This record gives calculated formation energy and mean nearest-neighbour distance for 12 crystals that contain cadmium. The calculations were run in GPAW 26.7.0 with PBEsol.

```
crystal        structure  formation energy (eV/atom)  mean nearest-neighbour distance (Å)
Y4CdHg3            Im-3m                      -0.553                                3.180
Cd3P2              Pn-3m                       0.148                                2.655
Li2Ga2CdSn           R3m                      -0.181                                2.708
Sc3CdAg2Sn3         Amm2                      -0.485                                2.815
ScTaCd2As2          F222                      -0.130                                2.776
TaVCdO6              P-1                      -2.274                                1.835
CdHgS2            P6_3mc                      -0.429                                2.530
CdHg2Te3              Cm                      -0.239                                2.810
Cd3Mo         Cu3Au type                       0.292                                2.944
Mg3CdGe2           Pn-3m                      -0.189                                2.765
Ga2Cd2BiSbS8          C2                      -0.420                                2.393
ZnCdTe2             R-3m                      -0.201                                2.876
```

The mean nearest-neighbour distance was largest for Y4CdHg3 (3.180 Å) and smallest for TaVCdO6 (1.835 Å). Sorting the entries by mean nearest-neighbour distance did not bring any order into the formation energy.